Here are 16 crystals of four elements with their densities of states near the Fermi level. The values come from PBE calculations run in SIESTA 5.4.2. Structures: relaxed earlier with PBE+D3(BJ), then used as they were. Mean atomic mass comes from the formula alone, not from the calculations.

```
crystal,DOS within 0.2 eV of the Fermi level (states/eV per atom),mean atomic mass (u)
HfVSe3S (Pm),0.459,83
NbPtSe2S2 (P3m1),0.631,85
TaNbSe2S2 (P3m1),0.859,83
AlAuPCl (R3m),0.237,73
AlCuBi2Se5 (P3m1),0.071,100
AlAuPI (R3m),0.323,95
AlAuPBr (R3m),0.257,84
ReMoSe2S2 (P-6m2),0.510,84
ZrHfNbTe6 (Cm),0.526,125
TaMoSe2S2 (P-6m2),0.431,83
NbWSe2S2 (P3m1),0.463,83
TaNbSe2S2 (C2/m),0.516,83
CrMoGe2Te6 (R3),0.342,106
VAgP2Se6 (C2),0.474,69
NbMoSe2S2 (P3m1),0.469,68
VPd2Te4Se2 (P3m1),0.597,104
```

The highest density of states near the Fermi level belongs to TaNbSe2S2 (P3m1) (0.859 states/eV per atom), the lowest to AlCuBi2Se5 (0.071 states/eV per atom). Density of states near the Fermi level and mean atomic mass don't follow each other in any obvious way here. ZrHfNbTe6 and TaNbSe2S2 (C2/m) have nearly the same density of states near the Fermi level (0.526 states/eV per atom and 0.516 states/eV per atom) but clearly different values of mean atomic mass: 125 u and 83 u.